## Computed values of elastic constant C33, mean nearest-neighbour distance and elastic constant C12 for crystals of space group P4/mmm

We start with 10 crystals of space group P4/mmm. Their elastic constant C33, mean nearest-neighbour distance and elastic constant C12 were calculated with PBE in VASP 6.6.1, and the table shows the results.

```
crystal     C33 (GPa)  mean nearest-neighbour distance (Å)  C12 (GPa)
Li5InP             34                               2.6206      13.07
Mg2CdPI2Cl         75                               2.8427      28.66
NbAl              209                               2.8251      39.76
NaCuF2             97                               2.2751      55.07
YPbPS             154                               2.9058      63.88
Sr2ScNbO6         274                               2.1485      77.69
Pd2SiGe           163                               2.6501     118.92
AlFe2Co3          268                               2.4527     139.86
TaNb2AlW4         295                               2.7842     149.01
TaNbGe2           350                               2.6279     174.37
```

Of all the crystals in the table, TaNbGe2 has the highest elastic constant C33, at 350 GPa, and Li5InP the lowest elastic constant C33, at 34 GPa. If you sort the table by elastic constant C33, you will find that a higher elastic constant C33 generally means a higher elastic constant C12.

Look at NbAl and YPbPS to see that the rule is not strict: NbAl has a higher elastic constant C33 (209 GPa against 154 GPa), but a lower elastic constant C12 (39.76 GPa against 63.88 GPa). Taking the mean elastic constant C33 of the 4 crystals that contain niobium gives 282 GPa, and the same mean for all the others gives 132 GPa.